The maximum shift of a host atom and defect formation energy of 14 hydrogen interstitials in crystals that contain tin were calculated with PET-OMat-S in UPET, and the results are collected in the following table.

```
crystal      crystal structure                            defect  max. shift of a host atom (Å)  defect formation energy (eV)
Sn2Pb5Se3S4               Imm2  H interstitial, cell of 29 atoms                           0.37                           1.4
SiSn                      Ama2  H interstitial, cell of 49 atoms                           0.40                           0.3
Ge3Sn3N8                   P-6  H interstitial, cell of 29 atoms                           0.04                           2.3
MgCu4Sn                  F-43m  H interstitial, cell of 25 atoms                           0.16                           0.6
Si4GeSn3                 P-43m  H interstitial, cell of 33 atoms                           0.47                           0.9
SnO2                  P4_2/mnm  H interstitial, cell of 25 atoms                           0.29                           0.2
Ge4Sn                     C2/m  H interstitial, cell of 31 atoms                           0.52                           0.9
Si7GeSn4                    Pm  H interstitial, cell of 25 atoms                           0.55                           1.1
ZrHfGeSnO8                 I-4  H interstitial, cell of 25 atoms                           0.15                           2.9
SnAs                 rock salt  H interstitial, cell of 33 atoms                           0.25                           0.9
SnPbSeS                    R3m  H interstitial, cell of 29 atoms                           0.43                           1.0
Si7Sn                    I-42m  H interstitial, cell of 33 atoms                           0.57                           1.3
Si7Ge6Sn                   R3m  H interstitial, cell of 43 atoms                           0.55                           1.1
Mg2TiSnO6                   R3  H interstitial, cell of 41 atoms                           0.21                           0.5
```

The largest maximum shift of a host atom in the table belongs to the H interstitial in Si7Sn (0.57 Å), the smallest maximum shift of a host atom to the H interstitial in Ge3Sn3N8 (0.04 Å). Neither a rising nor a falling trend of the maximum shift of a host atom with the defect formation energy can be identified in these data. Averaged over the 5 crystals that contain silicon, the maximum shift of a host atom is 0.51 Å. For the remaining crystals the mean is 0.27 Å.